Survey of crystals that contain sulfur with respect to densities

Calculations with PBEsol in VASP were carried out for 12 crystals that contain sulfur. The table gives the resulting densities. The column for mean atomic mass is computed from the formula of each crystal and is independent of the method used.

```
crystal      structure  mean atomic mass (u)  density (g/cm³)
Be2SeS           P-4m2                    32              3.5
CaZnSO            Pmm2                    38              3.8
FeS2              Pnnm                    40              5.1
Zn2SO               Cm                    45              4.9
Al2GaInSeS5         Pm                    48              3.4
GeTeS4            Cmmm                    55              4.1
CuInS2             R3m                    61              5.2
GeSnS2          Cmc2_1                    64              4.8
Sn3P2S3          P-62m                    64              5.1
Cu2HgGeSeS3         Cm                    72              5.9
CrAuS2            R-3m                    78              7.1
GaCuHg2S4         Aem2                    83              6.4
```

No crystal in the table exceeds the density of CrAuS2, which is 7.1 g/cm³, and none falls below that of Al2GaInSeS5, which is 3.4 g/cm³. In general, the mean atomic mass is higher where the density is higher, with some exceptions. Not every pair follows the trend, however. FeS2 has a higher density than GeTeS4, with 5.1 g/cm³ compared with 4.1 g/cm³, but its mean atomic mass of 40 u is lower than the 55 u of GeTeS4. The lower density of GeTeS4 compared with FeS2, despite its heavier atoms, follows from its volume per atom of 22.22 Å³, which exceeds the 13.01 Å³ of FeS2.